For 8 crystals that contain carbon we calculated the formation energy and minimum optical phonon frequency with HSE06 in the unnamed code, and the results are gathered in the table below. Unlike the other columns, the mean atomic mass comes straight from the formula rather than from the calculations.

```
crystal	structure	formation energy (eV/atom)	min. optical phonon at Γ (cm⁻¹)	mean atomic mass (u)
Ti4C3N	Pm-3m	-1.278	305	30
TiSiC2	P-4m2	-0.130	277	25
HfSiC2	P-4m2	-0.015	228	58
ZrSiC2	P-4m2	0.024	240	36
Mg2C	antifluorite	0.213	381	20
Ca2C	antifluorite	0.361	233	31
Cu2C	antifluorite	1.077	206	46
Sn2C	antifluorite	1.575	-120	83
```

Looking at the minimum optical phonon frequency, the values span from -120 cm⁻¹ for Sn2C to 381 cm⁻¹ for Mg2C. There is a general tendency for the mean atomic mass to be lower in crystals whose minimum optical phonon frequency is higher, with some exceptions. The tendency does not hold for Ti4C3N and TiSiC2. Although the minimum optical phonon frequency of Ti4C3N is higher (305 cm⁻¹ against 277 cm⁻¹), its mean atomic mass is higher than that of TiSiC2 (30 u against 25 u). The series TiSiC2 277 cm⁻¹, ZrSiC2 240 cm⁻¹, HfSiC2 228 cm⁻¹ replaces one element by the next heavier one in its group, and the minimum optical phonon frequency decreases each time. Imaginary phonon frequencies appear in the table as negative numbers, and wherever one of them turns up, the structure is not stable in this form.